We start with a table of 11 crystals that contain aluminium. Its columns show the longitudinal speed of sound and estimated Vickers hardness, each calculated with VASP at the PBEsol level.

```
crystal     structure  longitudinal speed of sound (km/s)  estimated Vickers hardness (GPa)
Al2GaInSb4        R3m                               4.136                                 4
Al5Sb3AsP          Cm                               5.238                                 5
Al2In3P5        I-4m2                               5.600                                 6
Al2InAsP2        Imm2                               5.837                                 6
Al4As3P          P3m1                               6.151                                 6
AlGeP            P3m1                               6.476                                 7
Al2BAs2P        I-4m2                               6.738                                 8
AlGaBP3          P3m1                               7.477                                 9
AlP              Pa-3                               7.668                                 7
Al4PN3           P3m1                               9.065                                11
Al5BN6           P31m                              11.008                                20
```

As a rule, crystals with a higher estimated Vickers hardness also have a higher longitudinal speed of sound, though there are exceptions. Compared with AlP, Al2BAs2P has the higher estimated Vickers hardness (8 GPa against 7 GPa), yet its longitudinal speed of sound of 6.738 km/s is lower than the 7.668 km/s of AlP. The highest longitudinal speed of sound in this table is that of Al5BN6, 11.008 km/s, while the lowest is that of Al2GaInSb4, 4.136 km/s.

Bear in mind that these calculations cannot show whether every one of these crystals can be made. Some of them exist only on paper.